### Table of net spin moment per atom and volume per atom for crystals that contain nickel

Using the unnamed code with PBE, the net spin moment per atom and volume per atom were computed for 10 crystals that contain nickel. The table below summarises the results.

\begin{tabular}{lrrr}
\hline
crystal & structure & net moment per atom (μB) & volume per atom (Å³) \\
\hline
Fe3Co2Ni & Cmmm & 2.098 & 11.550 \\
MnFe5CoNi & P4/mmm & 2.018 & 11.483 \\
Fe3Co4Ni2Ge3 & P-3m1 & 1.179 & 11.845 \\
Fe2Ni2Mo & C2/m & 1.044 & 12.171 \\
TiAl2Ni & I4/mmm & 0.257 & 14.196 \\
Sc2Ni2N3Cl3 & P-6m2 & 0.240 & 15.248 \\
NiAu & R-3m & 0.213 & 14.676 \\
Sr2NiWO6 & I4/m & 0.200 & 12.515 \\
SrCa2Ni3O6 & Cmmm & 0.105 & 12.123 \\
NiCu2Te3 & P-6m2 & 0.038 & 24.820 \\
\hline
\end{tabular}

The table showed a tendency for the volume per atom to be smaller in crystals where the net spin moment per atom was larger. This tendency did not hold for TiAl2Ni and SrCa2Ni3O6. Although TiAl2Ni had the larger net spin moment per atom (0.257 μB against 0.105 μB), its volume per atom of 14.196 Å³ was larger than the 12.123 Å³ of SrCa2Ni3O6. The largest volume per atom in the table was that of NiCu2Te3 (24.820 Å³), and the smallest was that of MnFe5CoNi (11.483 Å³). Averaged over the 4 crystals that contain iron, the volume per atom was 11.762 Å³, and over the remaining ones 15.596 Å³.